Calculated minimum direct gaps of crystals that contain magnesium

For 7 crystals that contain magnesium we have calculated the minimum direct gaps with rev-vdW-DF2, using CP2K, and the results are collected in the following table. The structures used here are not relaxed with the present method but had been relaxed earlier with PBEsol. The mean atomic mass needs no calculation of this kind, since the formula determines it.

<table>
<tr><th>crystal</th><th>mean atomic mass (u)</th><th>minimum direct gap (eV)</th></tr>
<tr><td>Mg2Sn3SeS4 (Imm2)</td><td>61</td><td>0.41</td></tr>
<tr><td>Mg2Zn5Te6S (R3m)</td><td>84</td><td>0.67</td></tr>
<tr><td>MgZnSeS (R3m)</td><td>50</td><td>1.53</td></tr>
<tr><td>MgSnN2 (R-3m)</td><td>43</td><td>1.99</td></tr>
<tr><td>MgTiO3 (R-3)</td><td>24</td><td>3.62</td></tr>
<tr><td>Mg2TiO4 (spinel)</td><td>23</td><td>4.55</td></tr>
<tr><td>MgAlPO5 (P2_1/c)</td><td>20</td><td>5.03</td></tr>
</table>

As a broad tendency, the crystals with the higher mean atomic mass are those with the smaller minimum direct gap, but the tendency admits exceptions. Compare Mg2Zn5Te6S with Mg2Sn3SeS4. The mean atomic mass is 84 u for Mg2Zn5Te6S and 61 u for Mg2Sn3SeS4, so that of Mg2Zn5Te6S is higher. Even so, the minimum direct gap of Mg2Zn5Te6S, 0.67 eV, is larger than that of Mg2Sn3SeS4, 0.41 eV. The largest minimum direct gap in the table belongs to MgAlPO5 (5.03 eV), the smallest to Mg2Sn3SeS4 (0.41 eV).

It should be kept in mind that such calculations say nothing about whether each of these crystals can actually be made. Some of them exist only on paper.